# Linear thermal expansion coefficient at 300 K, heat capacity at 300 K and band gap computed for crystals that contain antimony

We collect here the linear thermal expansion coefficient at 300 K, heat capacity at 300 K and band gap of 16 crystals that contain antimony. Each value was computed with PBEsol using VASP 6.6.1.

```
crystal         structure  linear thermal expansion at 300 K (×10⁻⁶/K)  isobaric heat capacity at 300 K (J/(K·mol of atoms))  band gap (eV)
Ta6SnSb              Pm-3                                          7.0                                                 24.80           0.00
GaInSb2              C222                                         20.8                                                 25.77           0.00
La2SbAs            P4/mmm                                         10.7                                                 24.65           0.00
Mg2AgAuSb2          P-4m2                                         15.0                                                 24.68           0.00
GaSb                 R-3m                                          7.1                                                 24.01           0.00
La2SbP             P4/mmm                                         11.4                                                 24.48           0.00
MgNiSb       half-Heusler                                         13.2                                                 24.11           0.00
Al4Sb3P               R3m                                          4.0                                                 22.45           0.25
AlGa2SbAs2          I-4m2                                          5.4                                                 23.18           0.26
Ga3SbP2             I-4m2                                          5.8                                                 22.73           0.44
GaAlSb2             I-42d                                          4.6                                                 23.34           0.73
Al3Sb2P              Imm2                                          3.6                                                 22.21           0.77
Al3SbAsP               Cm                                          3.2                                                 21.93           0.77
Al4Sb3P             P-43m                                          3.8                                                 22.40           0.79
Ga2SbP              I-42d                                          5.4                                                 22.97           0.79
Ba2Mg4SbAs3            Cm                                         12.9                                                 23.96           0.81
```

Where the heat capacity at 300 K is higher, the linear thermal expansion coefficient at 300 K is usually larger as well. The trend does not hold for Ta6SnSb relative to MgNiSb. The heat capacity at 300 K is higher for Ta6SnSb (24.80 J/(K·mol of atoms)) than for MgNiSb (24.11 J/(K·mol of atoms)). The linear thermal expansion coefficient at 300 K of Ta6SnSb (7.0 ×10⁻⁶/K) is nonetheless smaller than that of MgNiSb (13.2 ×10⁻⁶/K). GaAlSb2 likewise breaks the pattern relative to Ga3SbP2. It has the higher heat capacity at 300 K of the two, 23.34 J/(K·mol of atoms) compared with 22.73 J/(K·mol of atoms). Its linear thermal expansion coefficient at 300 K is nonetheless smaller, 4.6 ×10⁻⁶/K compared with 5.8 ×10⁻⁶/K. Crystals that contain aluminium number 6 in this table. Their mean linear thermal expansion coefficient at 300 K is 4.1 ×10⁻⁶/K, compared with 10.9 ×10⁻⁶/K for the others. The band gaps reported here come from PBEsol. They are usually smaller than measured values.